## Calculated maximum shift of a host atom, defect formation energy and outward shift of the neighbours of point defects in crystals that contain hafnium

The maximum shift of a host atom, defect formation energy and outward shift of the neighbours of the 16 point defects in crystals that contain hafnium in the following table are calculated values, obtained with PBEsol as implemented in VASP.

```
crystal    crystal structure                                               defect  max. shift of a host atom (Å)  defect formation energy (eV)  mean outward shift of neighbours (Å)
ZrHf2NbO8               Amm2                         Hf vacancy, cell of 23 atoms                           1.03                           9.2                                  0.29
ZrHfGe2O8               P422                  Zr-on-Ge antisite, cell of 24 atoms                           0.18                          -4.7                                  0.17
HfV2             cubic Laves                   Hf-on-V antisite, cell of 24 atoms                           0.16                           0.6                                  0.15
ZrHfCN                   R3m                          C vacancy, cell of 27 atoms                           0.10                           1.7                                  0.09
HfTiNb2N4               Pmm2                         Ti vacancy, cell of 31 atoms                           0.10                           4.2                                  0.09
ZrHf3CN3                Pmm2            N vacancy (site 2 of 3), cell of 31 atoms                           0.09                           3.8                                  0.06
HfNbCN                 P-6m2                         Hf vacancy, cell of 31 atoms                           0.07                           5.4                                  0.05
Hf2Ti2CN3               R-3m  N vacancy (next to 3 Hf and 3 Ti), cell of 31 atoms                           0.08                           3.2                                  0.05
Zr2HfMoB8               Pmmm            B vacancy (site 1 of 2), cell of 23 atoms                           0.06                           1.9                                  0.05
Ca6HfO8                Fm-3m            O vacancy (6-fold site), cell of 29 atoms                           0.04                           7.1                                  0.04
ZrHf2CN2               P-3m1                  Zr-on-Hf antisite, cell of 24 atoms                           0.03                           0.2                                  0.02
Hf2Ge                 I4/mcm                         Hf vacancy, cell of 23 atoms                           0.18                           4.2                                 -0.01
Hf5Si2C3                R-3m                         Si vacancy, cell of 29 atoms                           0.07                           2.6                                 -0.02
LiYZrHf                 P3m1                  Li-on-Zr antisite, cell of 36 atoms                           0.11                           0.9                                 -0.02
Hf2GaSb3               P-4m2                         Hf vacancy, cell of 23 atoms                           0.19                           3.2                                 -0.04
HfTiN                   Cmmm                  Ti-on-Hf antisite, cell of 24 atoms                           0.07                           0.1                                 -0.05
```

Among the entries, the Hf vacancy in ZrHf2NbO8 has the highest defect formation energy at 9.2 eV, while the Zr-on-Ge antisite in ZrHfGe2O8 has the lowest, at -4.7 eV. The values give no clear sign that the defect formation energy depends on the outward shift of the neighbours here. Only neutral defects are treated, and the energies assume that atoms are exchanged with the pure elements.